The table below lists the calculated surface energy and mean nearest-neighbour distance of 16 films with (010) faces that contain boron, obtained with PET-MAD-S 1.6 in UPET.

| crystal | crystal structure | film | surface energy (J/m²) | mean nearest-neighbour distance (Å) |
|---|---|---|---|---|
| AlBN2(010) | Pmn2_1 | 15.1 Å | 6.1 | 1.6340 |
| Ta3B4(010) | Immm | 4.9 Å | 4.0 | 2.0308 |
| LiBC5(010) | Amm2 | 11.5 Å | 3.6 | 1.5074 |
| TiB(010) | Pnma | 6.1 Å | 3.3 | 2.0005 |
| FeNiB2(010) | P2_1/m | 9.1 Å | 3.0 | 1.9064 |
| ThReB4(010) | Cmmm | 14.3 Å | 2.5 | 2.0187 |
| AlB2N3(010) | Cm | 4.0 Å | 2.2 | 1.5415 |
| AlGa2B3N6(010) | Cm | 4.3 Å | 1.4 | 1.5747 |
| Al2B2PN3(010) | Cm | 4.0 Å | 1.3 | 1.6535 |
| Al2B3P5(010) | Cm | 5.1 Å | 1.2 | 2.0000 |
| AlB3PN3(010) | Cm | 7.0 Å | 1.1 | 1.5404 |
| AlBPN(010) | Cm | 4.6 Å | 1.1 | 1.7142 |
| AlBAsN(010) | Cm | 6.6 Å | 0.9 | 1.6522 |
| B2AsN(010) | C2/m | 5.2 Å | 0.6 | 1.5725 |
| AlGaInBSb4(010) | Cm | 4.3 Å | 0.4 | 2.4352 |
| B4PN3(010) | Cm | 5.4 Å | -1.2 | 1.4908 |

The surface energy spans from -1.2 J/m² for B4PN3(010) up to 6.1 J/m² for AlBN2(010). No obvious connection between the mean nearest-neighbour distance and the surface energy emerges from these values. Taken as a group, the 5 crystals that contain phosphorus show a mean surface energy of 0.7 J/m². For the remaining crystals the mean is 2.5 J/m². Compare AlBN2(010) (mean nearest-neighbour distance 1.6340 Å, surface energy 6.1 J/m²) with Al2B2PN3(010) (mean nearest-neighbour distance 1.6535 Å, surface energy 1.3 J/m²): nearly equal in mean nearest-neighbour distance, yet clearly apart in surface energy.